## Density of states near the Fermi level and product of resistivity and mean free path across crystals with the bcc structure

The table lists density of states near the Fermi level and product of resistivity and mean free path for 6 crystals with the bcc structure, all computed with PBEsol in FLEUR. All structures had been relaxed with PBE before these runs.

| crystal | DOS within 0.2 eV of the Fermi level (states/eV per atom) | resistivity × mean free path (×10⁻¹⁶ Ω m²) |
|---|---|---|
| Li | 0.480 | 9.436 |
| Mo | 0.631 | 6.054 |
| V | 1.789 | 3.497 |
| Fe | 0.972 | 5.500 |
| Nb | 1.544 | 3.956 |
| W | 0.467 | 8.364 |

The highest density of states near the Fermi level belongs to V (1.789 states/eV per atom) and the lowest to W (0.467 states/eV per atom). The product of resistivity and mean free path and the density of states near the Fermi level tend to move in opposite directions: larger product of resistivity and mean free path, lower density of states near the Fermi level. One exception is Li. Its product of resistivity and mean free path is larger than that of W (9.436 ×10⁻¹⁶ Ω m² vs 8.364 ×10⁻¹⁶ Ω m²), but its density of states near the Fermi level is higher (0.480 states/eV per atom vs 0.467 states/eV per atom).